### Calculated surface energy, density of states near the Fermi level and work function of films that contain nickel

For 9 films that contain nickel, the surface energy, density of states near the Fermi level and work function were calculated with SIESTA 5.4.2 at the PBE level. The results are given in the table.

<table>
<tr><th>crystal</th><th>crystal structure</th><th>film</th><th>surface energy (J/m²)</th><th>DOS within 0.2 eV of the Fermi level (states/eV per atom)</th><th>work function (eV)</th></tr>
<tr><td>FeNi3(100)</td><td>Pmmn</td><td>6.1 Å</td><td>2.39</td><td>1.167</td><td>4.67</td></tr>
<tr><td>FeNi(101)</td><td>P4/mmm</td><td>12.4 Å</td><td>2.50</td><td>0.804</td><td>4.57</td></tr>
<tr><td>NiIrSi2(010)</td><td>Pmc2_1</td><td>6.0 Å</td><td>2.81</td><td>0.623</td><td>4.50</td></tr>
<tr><td>FeNiPt(100)</td><td>Imm2</td><td>4.0 Å</td><td>2.33</td><td>1.071</td><td>4.38</td></tr>
<tr><td>NiSi(001)</td><td>Pnma</td><td>14.1 Å</td><td>2.06</td><td>0.428</td><td>4.37</td></tr>
<tr><td>NiTe2(11-20)</td><td>CdI2 type</td><td>3.9 Å</td><td>0.47</td><td>0.738</td><td>4.30</td></tr>
<tr><td>NiSnAs2(11-20)</td><td>R3m</td><td>8.0 Å</td><td>0.32</td><td>0.576</td><td>4.28</td></tr>
<tr><td>Al3Ni(11-20)</td><td>R-3m</td><td>5.7 Å</td><td>1.32</td><td>0.472</td><td>4.04</td></tr>
<tr><td>MnGaNi2(100)</td><td>I4/mmm</td><td>3.8 Å</td><td>2.02</td><td>0.601</td><td>4.02</td></tr>
</table>

- Crystals with a larger work function tend to have a higher surface energy as well.
- A departure from this tendency is seen for FeNi3(100) and NiIrSi2(010). Although the work function of FeNi3(100) (4.67 eV) is larger than that of NiIrSi2(010) (4.50 eV), its surface energy is lower, at 2.39 J/m² against 2.81 J/m².
- The surface energy ranges from 0.32 J/m² for NiSnAs2(11-20) to 2.81 J/m² for NiIrSi2(010).
- The 3 crystals that contain iron have a mean surface energy of 2.41 J/m², while the mean for the others is 1.50 J/m².